We calculate the change in volume per atom, substitution energy and distance to the site's neighbours of 10 arsenic-doped crystals with PBE, using VASP 6.6.1, and collect the values in the table below.

| crystal | crystal structure | defect | change in volume (%) | substitution energy (eV) | mean distance to neighbours (Å) |
|---|---|---|---|---|---|
| Sn3TeSe2 | P-3m1 | As-doped, cell of 24 atoms | -1.526 | 0.63 | 2.9865 |
| Ti2PdPtSi2 | Pmn2_1 | As-doped, cell of 24 atoms | 0.856 | 0.68 | 2.6394 |
| TlAgSe | Pnma | As-doped, cell of 24 atoms | -0.301 | 1.32 | 2.6349 |
| Li3LaSeC | P3m1 | As-doped, cell of 24 atoms | 0.167 | 1.84 | 2.6131 |
| Li8S3O | Pm-3m | As-doped, cell of 48 atoms | 4.958 | 4.20 | 2.5621 |
| Mg4TeSe3 | R3m | As-doped, −3% biaxial strain in the (0001) plane, cell of 32 atoms | 0.694 | 2.58 | 2.5558 |
| SiGe | I-4m2 | As-doped, −0.8% biaxial strain in the (001) plane, cell of 30 atoms | 0.484 | 0.48 | 2.4747 |
| MgO | rock salt | As-doped, cell of 54 atoms | 4.918 | 10.51 | 2.3723 |
| Ti2CN | I4_1/amd | As-doped, cell of 32 atoms | 4.860 | 5.02 | 2.3514 |
| Ga3AlN4 | P3m1 | As-doped, cell of 32 atoms | 5.170 | 3.48 | 2.2527 |

Where the substitution energy is higher, the change in volume per atom is mostly larger too. As-doped TlAgSe and As-doped SiGe go against this tendency: As-doped TlAgSe has the higher substitution energy (1.32 eV against 0.48 eV), yet its change in volume per atom is smaller (-0.301 % against 0.484 %). Likewise, As-doped Li3LaSeC has a higher substitution energy than As-doped Ti2PdPtSi2 (1.84 eV versus 0.68 eV) and still has a change in volume per atom that is smaller, with 0.167 % against 0.856 %. The substitution energy is highest for As-doped MgO, at 10.51 eV, and lowest for As-doped SiGe, at 0.48 eV.

The energies given are for neutral defects whose atoms are exchanged with the pure elements.